**Crystals that contain silver: formation energy, band gap on the k-point mesh and maximum atomic spin moment**

For 7 crystals that contain silver, the table gives the formation energy, band gap on the k-point mesh and maximum atomic spin moment obtained from PBE+U calculations in VASP 6.6.1. Gaps under 0.1 eV are given as zero.

| crystal | structure | formation energy (eV/atom) | gap on the k-point mesh (eV) | max. spin moment of an atom (μB) |
|---|---|---|---|---|
| LiMn2AgF6 | P2_1/m | -2.63 | 2.4 | 4.7 |
| MnFeAgF6 | P321 | -2.46 | 1.8 | 4.7 |
| LiCoAgF4 | P2 | -2.23 | 2.0 | 2.8 |
| V2CuAgO6 | Cmcm | -1.59 | 0.0 | 0.7 |
| Mn3NiAg4O8 | C2/m | -1.21 | 0.0 | 3.9 |
| Rb2Mn2Ag4O5 | P2_1/c | -1.03 | 0.7 | 4.5 |
| NiAg4O3 | C2/c | -0.39 | 0.0 | 1.8 |

The band gap on the k-point mesh and the formation energy tend to move in opposite directions: crystals with a larger band gap on the k-point mesh mostly show a lower formation energy. An exception is Rb2Mn2Ag4O5 against V2CuAgO6: Rb2Mn2Ag4O5 has the larger band gap on the k-point mesh of the two (0.7 eV against 0.0 eV), yet its formation energy of -1.03 eV/atom is higher than that of V2CuAgO6 (-1.59 eV/atom).